# Calculated density and lattice parameter a of crystals with the rock-salt structure

Calculations with PBE in VASP were carried out for 8 crystals with the rock-salt structure, and the resulting density and lattice parameter a are tabulated below. The column of mean atomic masses was derived from the formulas, not from the calculations.

```
crystal,density (g/cm³),a (Å),mean atomic mass (u)
HfF,11.2,4.897,98.7
PbB,10.0,5.255,109.0
PbTe,7.9,6.566,167.4
CaOs,7.8,5.801,115.2
LaTe,6.5,6.485,133.3
ZrF,6.2,4.918,55.1
TiSi,3.8,5.093,38.0
LiBr,3.5,5.508,43.4
```

If the crystals are compared pairwise, the one with the higher mean atomic mass mostly also has the larger lattice parameter a. If HfF is compared with TiSi, the tendency is seen to be reversed. The mean atomic mass of HfF (98.7 u) is higher than that of TiSi (38.0 u), whereas its lattice parameter a (4.897 Å) is smaller than that of TiSi (5.093 Å). At one end of the range lies PbTe, whose lattice parameter a of 6.566 Å is the largest in the table. At the other end lies HfF, with 4.897 Å.